Calculated values of mean nearest-neighbour distance, ionisation energy and electron affinity for films that contain germanium

We calculated the mean nearest-neighbour distance, ionisation energy and electron affinity of 13 films that contain germanium with PBE, running VASP 6.6.1, and the values are set out in the table below.

```
crystal            crystal structure                     film  mean nearest-neighbour distance (Å)  ionisation energy (eV)  electron affinity (eV)
GeSn2C(11-20)                   P3m1                    3.9 Å                                 2.22                    4.16                   4.094
Ge2Sn2Te3Se(010)                  Cm                   10.8 Å                                 2.76                    4.68                   4.076
Ge3SO5(001)                        –   11 Å, S at the surface                                 1.80                    6.94                   5.398
Ge15As2N18(0001)                   –   8 Å, As at the surface                                 1.85                    5.51                   4.590
Ge2BiSbTe5(010)                   Cm                   12.3 Å                                 2.83                    4.70                   4.006
Ge2SnTe2Se(11-20)               P3m1                    6.3 Å                                 2.68                    4.84                   4.236
Ge2PbTe3(11-20)                    –  13 Å, Pb at the surface                                 2.91                    4.15                   3.651
MgGeO3(001)                     C2/c                    7.7 Å                                 1.80                    6.41                   4.659
Si2GeC(11-20)                   P3m1                    7.0 Å                                 2.05                    4.50                   4.449
GeO2(001)                   P4_2/mnm                    7.3 Å                                 1.85                    7.07                   6.600
GeSnO4(010)                   P2_1/c                    9.4 Å                                 1.91                    7.97                   6.480
MgGeN2(010)                   Pna2_1                   10.0 Å                                 1.89                    5.48                   3.422
Ge3N4(0001)                   P6_3/m                    6.2 Å                                 1.80                    6.21                   5.212
```

The mean nearest-neighbour distance and the ionisation energy largely ran against each other: a larger mean nearest-neighbour distance usually came with a lower ionisation energy. One exception was GeSnO4(010): its mean nearest-neighbour distance was larger than that of Ge3N4(0001) (1.91 Å against 1.80 Å), yet its ionisation energy, 7.97 eV, was higher than the 6.21 eV of Ge3N4(0001).